In what follows, 18 point defects in crystals that contain platinum are compared by their density of states near the Fermi level, distance to the site's neighbours and change in volume per atom, all calculated with r2SCAN in VASP.

<table>
<tr><th>crystal</th><th>crystal structure</th><th>defect</th><th>DOS within 0.4 eV of the Fermi level (states/eV per atom)</th><th>mean distance to neighbours (Å)</th><th>change in volume (%)</th></tr>
<tr><td>TiPdPt2Si4</td><td>Pm</td><td>12.5% Sb</td><td>0.494</td><td>2.75</td><td>4.43</td></tr>
<tr><td>LiPt2</td><td>cubic Laves</td><td>25% Bi</td><td>0.461</td><td>3.18</td><td>4.11</td></tr>
<tr><td>BaPtP</td><td>P2_13</td><td>12.5% Te</td><td>0.385</td><td>2.73</td><td>3.68</td></tr>
<tr><td>Ga3Pt2</td><td>P-3m1</td><td>11.1% Cd</td><td>0.231</td><td>2.76</td><td>2.47</td></tr>
<tr><td>NiPt3Si4</td><td>Pm</td><td>12.5% As</td><td>0.296</td><td>2.64</td><td>2.11</td></tr>
<tr><td>PtSn3P2</td><td>P1</td><td>25% Ge</td><td>0.270</td><td>2.59</td><td>1.56</td></tr>
<tr><td>Al2Pt</td><td>antifluorite</td><td>Ag-doped, cell of 24 atoms</td><td>0.365</td><td>2.64</td><td>0.96</td></tr>
<tr><td>Ti2Ga2PtRh</td><td>P-6m2</td><td>16.7% Nb</td><td>0.550</td><td>2.84</td><td>0.66</td></tr>
<tr><td>Pt2SiGe</td><td>Pmma</td><td>As-doped, cell of 32 atoms</td><td>0.225</td><td>2.57</td><td>0.63</td></tr>
<tr><td>Al6CuPt2</td><td>P-3m1</td><td>4.17% Ge</td><td>0.315</td><td>2.79</td><td>0.07</td></tr>
<tr><td>PtAs</td><td>NiAs type</td><td>6.25% Ge</td><td>0.479</td><td>2.58</td><td>-0.20</td></tr>
<tr><td>TaPt3</td><td>Pmmn</td><td>8.33% Zn</td><td>0.411</td><td>2.79</td><td>-0.41</td></tr>
<tr><td>LiMgPtSn</td><td>F-43m</td><td>Ti-doped, cell of 32 atoms</td><td>0.246</td><td>2.74</td><td>-0.45</td></tr>
<tr><td>PtBi2</td><td>P31m</td><td>16.7% Pb</td><td>0.387</td><td>2.80</td><td>-0.46</td></tr>
<tr><td>Al2PtRu</td><td>Heusler</td><td>Cu-doped, cell of 32 atoms</td><td>0.293</td><td>2.56</td><td>-0.46</td></tr>
<tr><td>PtRu5</td><td>Pmmn</td><td>5% Ni</td><td>0.984</td><td>2.68</td><td>-0.68</td></tr>
<tr><td>PaPt3</td><td>P6_3/mmc</td><td>Hf-doped, cell of 24 atoms</td><td>0.455</td><td>2.89</td><td>-1.77</td></tr>
<tr><td>BaPtSb</td><td>P-6m2</td><td>P-doped, cell of 24 atoms</td><td>0.586</td><td>2.34</td><td>-2.19</td></tr>
</table>

Across the table, the change in volume per atom is largest for TiPdPt2Si4 with 12.5% Sb (4.43 %) and smallest for P-doped BaPtSb (-2.19 %). Here the change in volume per atom and the density of states near the Fermi level appear to vary independently of each other.